The volume per atom and formation energy shown for the following 16 crystals of three elements were obtained by calculation, with PBE as the method and VASP 6.6.1 as the code.

| crystal | structure | volume per atom (Å³) | formation energy (eV/atom) |
|---|---|---|---|
| HfMnO3 | R3c | 12.1 | -2.664 |
| LaTeO | Cmce | 23.9 | -2.400 |
| Ho6Ni6P17 | I-43m | 16.8 | -0.829 |
| ZrWN2 | P4/mmm | 11.1 | -0.740 |
| Ca2Co7P4 | Pmn2_1 | 13.1 | -0.694 |
| Hf9Ni5Ge8 | Immm | 16.6 | -0.666 |
| HfAl2Ni2 | Pbcm | 14.4 | -0.578 |
| TaVSe5 | Pmn2_1 | 34.9 | -0.410 |
| LuNi2C | P6_222 | 12.6 | -0.348 |
| ScAl6Cu6 | Immm | 14.3 | -0.342 |
| Dy7Co3B8 | P6/mmm | 14.6 | -0.229 |
| Tm3Fe3Bi4 | Fdd2 | 23.6 | -0.152 |
| TaSiC2 | Pm | 12.4 | 0.059 |
| Si3Pb3P8 | Pm | 25.4 | 0.131 |
| Nd2Cr17B3 | R-3m | 13.2 | 0.160 |
| Li2MgCo | P-42m | 15.4 | 0.197 |

At 0.197 eV/atom, the formation energy of Li2MgCo is the highest in the set. At the other end is HfMnO3, with -2.664 eV/atom. Across these entries, the volume per atom and the formation energy vary without an evident pattern between them.